# Calculated density of states near the Fermi level, maximum shift of a host atom and defect formation energy of point defects in crystals that contain platinum

The table below collects the density of states near the Fermi level, maximum shift of a host atom and defect formation energy for 9 point defects in crystals that contain platinum. Every value comes from a PBE+D3(BJ) calculation carried out in VASP.

| crystal | crystal structure | defect | DOS within 0.4 eV of the Fermi level (states/eV per atom) | max. shift of a host atom (Å) | defect formation energy (eV) |
|---|---|---|---|---|---|
| ZrPtTeSe3 | P3m1 | Se vacancy (site 2 of 3), cell of 23 atoms | 0.3 | 0.13 | 1.740 |
| TaPtSe2S2 | P-3m1 | O interstitial, cell of 25 atoms | 0.3 | 0.49 | -0.228 |
| NiPtTe2 | R3m | Te-on-Pt antisite, cell of 28 atoms | 0.5 | 0.33 | 0.997 |
| PtSe2 | CdI2 type | Pt vacancy, −1.5% biaxial strain in the (0001) plane, cell of 26 atoms | 0.4 | 0.04 | 2.522 |
| Pt4Te4Se3S | P3m1 | Cu interstitial, cell of 37 atoms | 0.4 | 0.15 | 1.024 |
| TaPt3Se7S | P3m1 | S-on-Se antisite (site 5 of 7), cell of 36 atoms | 0.3 | 0.31 | -0.584 |
| Pt2TeSe3 | P-3m1 | Se vacancy (site 2 of 3), cell of 35 atoms | 0.4 | 0.13 | 2.080 |
| PtSnSe3S | P3m1 | Sn-on-Se antisite (site 3 of 3), cell of 24 atoms | 0.3 | 0.22 | 0.370 |
| TiPtTe2Se2 | Pm | Ti interstitial, cell of 25 atoms | 0.4 | 2.97 | -0.752 |

- As a rule, though not without exceptions, the crystals whose maximum shift of a host atom is larger are those whose defect formation energy is lower.
- An example that runs the other way is the O interstitial in TaPtSe2S2, whose maximum shift of a host atom of 0.49 Å is larger than the 0.31 Å of the S-on-Se antisite in TaPt3Se7S, while its defect formation energy, -0.228 eV, is higher than the -0.584 eV found for the S-on-Se antisite in TaPt3Se7S.
- Among the crystals listed, the largest maximum shift of a host atom belongs to the Ti interstitial in TiPtTe2Se2 (2.97 Å) and the smallest maximum shift of a host atom to the Pt vacancy in PtSe2 (0.04 Å).